Formation energy and mean nearest-neighbour distance of crystals that contain selenium

The following table contains calculated values: the formation energy and mean nearest-neighbour distance of 17 crystals that contain selenium, obtained with PET-MAD-S 1.6 in UPET.

```
crystal           formation energy (eV/atom)  mean nearest-neighbour distance (Å)
Mg5Se2S3 (R3m)                         -1.59                                2.481
Mg5ZnSe6 (R3)                          -1.37                                2.526
MgAlSe2I (P2/m)                        -0.88                                2.602
Zn5Cd2Se7 (R3m)                        -0.82                                2.478
Na2Se3 (Cmc2_1)                        -0.79                                2.664
In2CdSe4 (I-42m)                       -0.73                                2.618
AlGaHgSe4 (I-4)                        -0.72                                2.448
In2Se3 (Cc)                            -0.69                                2.587
CdPb3Se4 (R-3m)                        -0.67                                3.004
AlGaSe2 (I4/mcm)                       -0.67                                2.576
InAgSe2 (R-3m)                         -0.47                                2.804
Pt4Te3SeS4 (R3m)                       -0.45                                2.483
Sn5Se4S (Immm)                         -0.42                                2.977
Sn4Te3Se (Pm-3m)                       -0.30                                3.153
Zn6Te5Se (P-3m1)                       -0.29                                2.816
Hg5SeS4 (Immm)                         -0.09                                2.752
Hg6Te5Se (Cmmm)                        -0.06                                2.969
```

As the formation energy increases, the mean nearest-neighbour distance mostly increases too. An exception is Pt4Te3SeS4. Its formation energy of -0.45 eV/atom exceeds the -0.79 eV/atom of Na2Se3, but its mean nearest-neighbour distance, 2.483 Å, is smaller than that of Na2Se3, 2.664 Å. Another case that does not follow the tendency concerns Hg5SeS4 and CdPb3Se4. Hg5SeS4 has the higher formation energy of the two (-0.09 eV/atom compared with -0.67 eV/atom), whereas its mean nearest-neighbour distance is smaller, at 2.752 Å compared with 3.004 Å for CdPb3Se4. These calculations do not determine whether every crystal listed can be made. Several exist only on paper.